Table 1 gives calculated values of maximum atomic spin moments for 12 crystals of space group P6_3/mmc that contain fluorine. The calculations used r2SCAN and were run in VASP 6.6.1. All calculations start from structures that had been relaxed with PBE+U. The mean atomic mass requires no calculation beyond the formula of each crystal.

| crystal | max. spin moment of an atom (μB) | mean atomic mass (u) |
|---|---|---|
| K3Cr2F9 | 2.84 | 28 |
| K3Ni2F9 | 1.01 | 29 |
| Rb3Cr2F9 | 2.84 | 38 |
| CsRb2V2F9 | 1.87 | 41 |
| CsRb2Cr2F9 | 2.84 | 41 |
| CsRb2Fe2F9 | 4.24 | 42 |
| CsRb2Mn3F9 | 4.60 | 43 |
| Cs3MgFe2F9 | 3.70 | 47 |
| Cs3Cr2F9 | 2.84 | 48 |
| Cs3Mn2F9 | 3.77 | 49 |
| Cs3FeCo2F9 | 3.75 | 50 |
| Cs3MnZn2F9 | 4.63 | 50 |

In most cases, a higher mean atomic mass goes with a larger maximum atomic spin moment. A counterexample is found in Cs3Cr2F9 and CsRb2Fe2F9. With 48 u against 42 u, Cs3Cr2F9 has the higher mean atomic mass. With 2.84 μB against 4.24 μB, its maximum atomic spin moment is still smaller than that of CsRb2Fe2F9. Across the table, the maximum atomic spin moment is largest for Cs3MnZn2F9 and smallest for K3Ni2F9. The two values are 4.63 μB and 1.01 μB.